## Calculated shear modulus and elastic constant C11 in crystals that contain niobium

Here 10 crystals that contain niobium are listed with shear modulus and elastic constant C11. These values were calculated in UPET with PET-OMAD-S.

```
crystal               shear modulus (GPa)  C11 (GPa)
TaNb4N5 (R-3m)                     153.61        530
TaNb5CN5 (P3m1)                    132.13        433
Hf3Nb2Al3 (P6_3/mcm)                50.92        193
Nb2Mo (CdI2 type)                   47.85        242
ZrNbB4 (P6/mmm)                    198.58        514
TaNbCu6S8 (P-42m)                   25.01         95
TaNb4CN4 (P3m1)                    178.51        508
NbSiGeC (P3m1)                      50.00        204
TaNb4P5 (P-6m2)                    102.55        244
NbB2 (P6/mmm)                      184.16        523
```

The elastic constant C11 ranges from 95 GPa for TaNbCu6S8 to 530 GPa for TaNb4N5. The table shows a tendency. As the elastic constant C11 grows, the shear modulus mostly grows as well.

One exception is TaNb4N5. Its elastic constant C11 of 530 GPa exceeds the 514 GPa of ZrNbB4. Its shear modulus, 153.61 GPa, is nevertheless lower than the 198.58 GPa of ZrNbB4. The 3 crystals that contain nitrogen have a mean elastic constant C11 of 490 GPa. For the others the mean is 288 GPa.